Calculations with r2SCAN in GPAW have now been completed for 11 point defects in crystals that contain carbon, and the table presents the resulting maximum gap near the Fermi level and defect formation energy.

```
crystal  crystal structure                                            defect  max. gap near the Fermi level (eV)  defect formation energy (eV)
Si5Ge2C                I-4                Ge-on-C antisite, cell of 32 atoms                               0.213                         0.779
SiGe3C4                 Cm         C vacancy (site 4 of 4), cell of 31 atoms                               0.241                         3.039
SiC                 P6_3mc                 Si interstitial, cell of 49 atoms                               0.295                        10.263
Si5SnC6               P3m1         C vacancy (site 2 of 6), cell of 47 atoms                               0.456                         4.584
Na2PtC2              P-3m1                      Pt vacancy, cell of 29 atoms                               0.685                         1.830
TiSiC2                P3m1  C-on-Si antisite (site 2 of 2), cell of 32 atoms                               1.083                         4.998
Si7SnC8                 Cm        Si vacancy (site 5 of 7), cell of 31 atoms                               1.260                         7.379
Cs2PtC2              P-3m1                      Cs vacancy, cell of 29 atoms                               1.452                         1.837
HfSiC2                 R3m                  H interstitial, cell of 29 atoms                               1.557                         0.986
C                 P6_3/mmc                  H interstitial, cell of 73 atoms                               1.699                         5.247
SrC2                  C2/c                 Sr interstitial, cell of 25 atoms                               2.736                         3.287
```

The maximum gap near the Fermi level ranges from 0.213 eV for the Ge-on-C antisite in Si5Ge2C to 2.736 eV for the Sr interstitial in SrC2. The values of defect formation energy and maximum gap near the Fermi level do not appear to be related in any systematic way here. The 7 crystals that contain silicon have a mean maximum gap near the Fermi level of 0.729 eV, compared with 1.643 eV for the others.